# A table of density and net spin moment per atom for crystals that contain gadolinium

We calculated the density and net spin moment per atom of 11 crystals that contain gadolinium with PBE, using VASP, and collected the results in the table. As a rule, PBE gives slightly larger volumes than measured, and so slightly lower densities.

```
crystal   structure  density (g/cm³)  net moment per atom (μB)
GdYO2           R3m              6.1                      2.11
Gd2O3        P6/mmm              6.1                      2.80
GdGaO3         C2/m              6.8                      1.40
LaGdSeO2       P3m1              6.9                      1.40
Gd2MgGe2     P4/mbm              6.9                      2.83
LaGdO3         P3m1              7.3                      1.40
Gd2Zn17        R-3m              7.7                      0.74
Gd2TeO2      I4/mmm              7.8                      2.80
Gd2CuO4      I4/mmm              8.0                      1.99
LiGdHg2     Heusler             10.1                      1.83
GdAgHgPt      F-43m             12.9                      1.78
```

Sorting by density does not sort the crystals by net spin moment per atom in any clear way, so the two seem unrelated in this table. Gd2MgGe2 has the largest net spin moment per atom, 2.83 μB, and Gd2Zn17 the smallest, 0.74 μB. For GdGaO3 the density is 6.8 g/cm³ and the net spin moment per atom 1.40 μB. For Gd2MgGe2 these are 6.9 g/cm³ and 2.83 μB: nearly the same density, clearly different net spin moment per atom.